The table lists the maximum shift of a host atom, outward shift of the neighbours and defect formation energy of 13 point defects in crystals that contain gallium, calculated with SevenNet-0+D3(BJ) in SevenNet.

| crystal | crystal structure | defect | max. shift of a host atom (Å) | mean outward shift of neighbours (Å) | defect formation energy (eV) |
|---|---|---|---|---|---|
| AlGa2N3 | P3m1 | Ga vacancy (site 1 of 4), cell of 47 atoms | 0.344 | 0.28 | 7.51 |
| Al2GaIn2P5 | Pm | Al-on-P antisite (site 6 of 10), cell of 40 atoms | 0.284 | 0.11 | 2.47 |
| GaInN2 | Pmc2_1 | Ga vacancy, cell of 31 atoms | 0.156 | 0.09 | 7.53 |
| Ga2In2SeS3 | P3m1 | S-on-Se antisite, +1.5% biaxial strain in the (0001) plane, cell of 32 atoms | 0.038 | -0.03 | -0.31 |
| GaAlP2 | P-4m2 | P-on-Al antisite, cell of 32 atoms | 0.040 | -0.04 | 1.64 |
| Sc2Al3GaN6 | Cm | N vacancy (next to 1 Al, 1 Ga and 2 Sc), cell of 35 atoms | 0.260 | -0.09 | 4.23 |
| InGaZnO4 | R3m | O vacancy (next to 3 In and 1 Zn), cell of 27 atoms | 0.385 | -0.14 | 4.76 |
| GaIn3Se4 | P3m1 | Ga-on-In antisite (site 3 of 3), cell of 32 atoms | 0.146 | -0.14 | -0.12 |
| Al2GaSb3 | P3m1 | Al vacancy (site 1 of 2), cell of 23 atoms | 0.365 | -0.28 | 1.14 |
| AlGa2In2As5 | R3m | Ga vacancy (site 2 of 2), cell of 29 atoms | 0.559 | -0.31 | 2.01 |
| Al2GaP3 | P3m1 | P vacancy (next to 4 Al), cell of 23 atoms | 0.453 | -0.31 | 3.77 |
| Ga4Se3S | Imm2 | Ga vacancy (site 1 of 4), cell of 31 atoms | 1.263 | -0.37 | 2.00 |
| Ga6Sb5As | P3m1 | Sb vacancy (site 1 of 5), cell of 35 atoms | 0.640 | -0.57 | 1.93 |

- The calculations placed the Ga vacancy in Ga4Se3S at the top of the range in maximum shift of a host atom, with 1.263 Å, and the S-on-Se antisite in Ga2In2SeS3 at the bottom, with 0.038 Å.
- A larger outward shift of the neighbours was, as a rule, accompanied by a smaller maximum shift of a host atom.
- The tendency did not hold for the Ga vacancy in AlGa2N3 compared with the P-on-Al antisite in GaAlP2: with a larger outward shift of the neighbours (0.28 Å against -0.04 Å), the Ga vacancy in AlGa2N3 had a larger maximum shift of a host atom, 0.344 Å against 0.040 Å.

Only neutral defects were considered, with energies referenced to atoms exchanged with the pure elements.